# Calculated density of states near the Fermi level and surface energy for films with (100) faces

The density of states near the Fermi level and surface energy given here for 8 films with (100) faces were obtained by calculation, using r2SCAN as implemented in GPAW 26.7.0.

<table>
<tr><th>crystal</th><th>crystal structure</th><th>film</th><th>DOS within 0.2 eV of the Fermi level (states/eV per atom)</th><th>surface energy (J/m²)</th></tr>
<tr><td>Cd2SeS(100)</td><td>P4/nmm</td><td>6.0 Å</td><td>0.18</td><td>0.778</td></tr>
<tr><td>NiCu5(100)</td><td>C2/m</td><td>4.1 Å</td><td>0.41</td><td>1.630</td></tr>
<tr><td>Nb2C(100)</td><td>Pnma</td><td>10.9 Å</td><td>0.60</td><td>3.284</td></tr>
<tr><td>NiAs2(100)</td><td>Pnnm</td><td>9.5 Å</td><td>0.28</td><td>1.347</td></tr>
<tr><td>Si7C(100)</td><td>C2/m</td><td>3.7 Å</td><td>0.40</td><td>0.530</td></tr>
<tr><td>W2MoSi6(100)</td><td>C2/m</td><td>11.7 Å</td><td>0.28</td><td>2.577</td></tr>
<tr><td>Al2CoNi(100)</td><td>P2_1</td><td>9.1 Å</td><td>0.54</td><td>1.994</td></tr>
<tr><td>Au4IN(100)</td><td>I-4m2</td><td>10.8 Å</td><td>0.08</td><td>0.474</td></tr>
</table>

In most cases, a crystal whose density of states near the Fermi level is higher also has a surface energy that is higher, although there are exceptions. NiCu5(100) and W2MoSi6(100) go against this tendency. The density of states near the Fermi level of NiCu5(100) (0.41 states/eV per atom) is higher than that of W2MoSi6(100) (0.28 states/eV per atom), yet its surface energy (1.630 J/m²) is lower than the surface energy of W2MoSi6(100) (2.577 J/m²).